Band gap and mean nearest-neighbour distance across films that contain sulfur

Below are calculated values of the band gap and mean nearest-neighbour distance for 7 films that contain sulfur. The method throughout was PBEsol, run in GPAW.

```json
[
  {"crystal": "Ba2Li2CS(11-20)", "crystal structure": "P-6m2", "film": "4.1 Å", "band gap (eV)": 0.00, "mean nearest-neighbour distance (Å)": 2.429},
  {"crystal": "AgBiS2(11-20)", "crystal structure": "R-3m", "film": "6.0 Å", "band gap (eV)": 0.00, "mean nearest-neighbour distance (Å)": 2.635},
  {"crystal": "TlBiS2(11-20)", "crystal structure": "R-3m", "film": "6.1 Å", "band gap (eV)": 0.00, "mean nearest-neighbour distance (Å)": 2.827},
  {"crystal": "Sr3Cd2S5(001)", "crystal structure": "–", "film": "15 Å, Cd at the surface", "band gap (eV)": 0.43, "mean nearest-neighbour distance (Å)": 2.785},
  {"crystal": "ZrHfS4(010)", "crystal structure": "P2_1/m", "film": "3.8 Å", "band gap (eV)": 1.74, "mean nearest-neighbour distance (Å)": 2.401},
  {"crystal": "Li3AuS2(010)", "crystal structure": "Ibam", "film": "5.6 Å", "band gap (eV)": 2.36, "mean nearest-neighbour distance (Å)": 2.381},
  {"crystal": "Zn2SeS(11-20)", "crystal structure": "P3m1", "film": "5.8 Å", "band gap (eV)": 2.54, "mean nearest-neighbour distance (Å)": 2.301}
]
```

By and large, the band gap falls as the mean nearest-neighbour distance rises. Crystals whose mean nearest-neighbour distance is larger tend to have a band gap that is smaller. Compare Sr3Cd2S5(001) and Ba2Li2CS(11-20). Although Sr3Cd2S5(001) has the larger mean nearest-neighbour distance (2.785 Å, with 2.429 Å for Ba2Li2CS(11-20)), its band gap is larger, at 0.43 eV against 0.00 eV.